## Calculated density and mean nearest-neighbour distance of crystals of space group P4/mmm

For 13 crystals of space group P4/mmm, the table gives density and mean nearest-neighbour distance. The values come from PBE calculations that I run in Quantum ESPRESSO 7.5. The mean atomic mass is taken from the formula, not from the calculations.

```
crystal    density (g/cm³)  mean atomic mass (u)  mean nearest-neighbour distance (Å)
AlPb                   7.7                117.09                                3.242
SrHfZn2                7.3                 99.22                                2.982
Sn2SeS                 5.5                 87.11                                2.975
AgAu                  14.2                152.42                                2.926
GePbSeS                6.4                 97.72                                2.911
CaMgS2                 2.6                 32.13                                2.750
Ca2Mn2N                3.5                 40.81                                2.390
SnPbSeO2               7.7                 87.38                                2.388
Li2HCl                 1.5                 12.58                                2.371
BaSn2PbO6              7.9                 67.79                                2.242
ScGaN2                 5.5                 35.67                                2.203
KScNb2O6               4.7                 36.59                                2.147
MnCuO2                 5.9                 37.62                                2.053
```

Crystals with a larger mean nearest-neighbour distance mostly have a higher mean atomic mass as well, though not without exception. Compare CaMgS2 with BaSn2PbO6. The mean nearest-neighbour distance is 2.750 Å for CaMgS2 and 2.242 Å for BaSn2PbO6. The mean atomic mass is 32.13 u and 67.79 u. So CaMgS2 has the larger mean nearest-neighbour distance and yet the lower mean atomic mass. The mean nearest-neighbour distance is largest for AlPb, at 3.242 Å, and smallest for MnCuO2, at 2.053 Å. The mean nearest-neighbour distance hardly separates SnPbSeO2 (2.388 Å) from Li2HCl (2.371 Å), while the mean atomic mass does: 87.38 u for SnPbSeO2, 12.58 u for Li2HCl.

PBE usually gives volumes slightly larger than measured, and so densities slightly too low.